## Sulfur-doped crystals: change in volume per atom, distance to the site's neighbours and substitution energy

The table below lists the change in volume per atom, distance to the site's neighbours and substitution energy of 16 sulfur-doped crystals, calculated with r2SCAN in the unnamed code.

<table>
<tr><th>crystal</th><th>crystal structure</th><th>defect</th><th>change in volume (%)</th><th>mean distance to neighbours (Å)</th><th>substitution energy (eV)</th></tr>
<tr><td>ZrTe</td><td>WC type</td><td>S-doped, cell of 36 atoms</td><td>−1.35</td><td>2.7863</td><td>−0.9</td></tr>
<tr><td>MgCu2SiSe4</td><td>Pmn2_1</td><td>S-doped, cell of 32 atoms</td><td>−1.04</td><td>2.3062</td><td>−0.4</td></tr>
<tr><td>PdTe2</td><td>CdI2 type</td><td>S-doped, cell of 54 atoms</td><td>−0.64</td><td>2.4993</td><td>0.3</td></tr>
<tr><td>Ga2HgSe4</td><td>I-4</td><td>S-doped, cell of 35 atoms</td><td>−0.64</td><td>2.3996</td><td>−0.1</td></tr>
<tr><td>MgSe</td><td>rock salt</td><td>S-doped, cell of 54 atoms</td><td>−0.52</td><td>2.6700</td><td>−0.4</td></tr>
<tr><td>Al3CuP2Se2</td><td>P-4m2</td><td>S-doped, cell of 32 atoms</td><td>−0.44</td><td>2.4345</td><td>0.6</td></tr>
<tr><td>InAs</td><td>rock salt</td><td>S-doped, cell of 32 atoms</td><td>−0.38</td><td>2.8303</td><td>−1.4</td></tr>
<tr><td>HfP</td><td>P6_3/mmc</td><td>S-doped, cell of 32 atoms</td><td>−0.26</td><td>2.5758</td><td>0.0</td></tr>
<tr><td>HfC</td><td>rock salt</td><td>S-doped, cell of 54 atoms</td><td>1.41</td><td>2.4712</td><td>−0.8</td></tr>
<tr><td>Ta4N5</td><td>I4/m</td><td>S-doped, cell of 36 atoms</td><td>2.36</td><td>2.4387</td><td>2.6</td></tr>
<tr><td>WMoN2</td><td>P3m1</td><td>S-doped, cell of 32 atoms</td><td>2.76</td><td>2.3056</td><td>1.9</td></tr>
<tr><td>Sr2Cu3O5</td><td>Cmmm</td><td>S-doped, cell of 40 atoms</td><td>2.79</td><td>2.0952</td><td>2.3</td></tr>
<tr><td>ZrO2</td><td>Pca2_1</td><td>S-doped, cell of 24 atoms</td><td>3.38</td><td>2.4376</td><td>4.9</td></tr>
<tr><td>Si6GeC5</td><td>Cm</td><td>S-doped, cell of 36 atoms</td><td>3.65</td><td>2.1575</td><td>1.4</td></tr>
<tr><td>RuO3</td><td>P6_322</td><td>S-doped, cell of 24 atoms</td><td>4.46</td><td>1.9601</td><td>0.6</td></tr>
<tr><td>PbO2</td><td>Pbcn</td><td>S-doped, cell of 24 atoms</td><td>4.69</td><td>2.5073</td><td>2.5</td></tr>
</table>

Ordering the crystals by substitution energy shows that the change in volume per atom mostly follows. Those with a higher substitution energy usually have a larger change in volume per atom. A counterexample is provided by S-doped PdTe2 and S-doped HfC. The former has the higher substitution energy, 0.3 eV as opposed to −0.8 eV, but the smaller change in volume per atom, −0.64 % as opposed to 1.41 %. The defect energies are given for neutral defects, with atoms exchanged with the pure elements.